# Crystals of four elements: calculated band gaps

We calculated band gaps for 8 crystals of four elements. The method was GLLB-SC, and the program was GPAW 26.7.0. The crystal structures were relaxed beforehand with HSE06. The formula of each crystal fixes its mean atomic mass. The calculations play no part in it.

```
crystal                band gap (eV)  mean atomic mass (u)
Sr2TaAlO6 (Fm-3m)              6.290                 47.92
CuCSN (P6_3mc)                 3.932                 30.41
SrCuSeF (P4/nmm)               2.923                 62.28
KMg4As2P (P4/mmm)              2.626                 39.64
ZnSiAsP (I2_12_12_1)           2.053                 49.84
Ga4Si2SeS (I-4)                2.025                 55.76
MgGeSbAs (I2_12_12_1)          1.022                 73.40
Cd2Si2SbAs3 (C2)               0.920                 78.44
```

The band gap ranges from 0.920 eV for Cd2Si2SbAs3 to 6.290 eV for Sr2TaAlO6. Sorting by the mean atomic mass roughly sorts the crystals by the band gap in reverse.

The tendency does not hold for SrCuSeF and ZnSiAsP. SrCuSeF has a higher mean atomic mass (62.28 u vs. 49.84 u). Its band gap is nonetheless larger (2.923 eV vs. 2.053 eV). The 4 crystals that contain arsenic have a mean band gap of 1.655 eV. The others average 3.792 eV.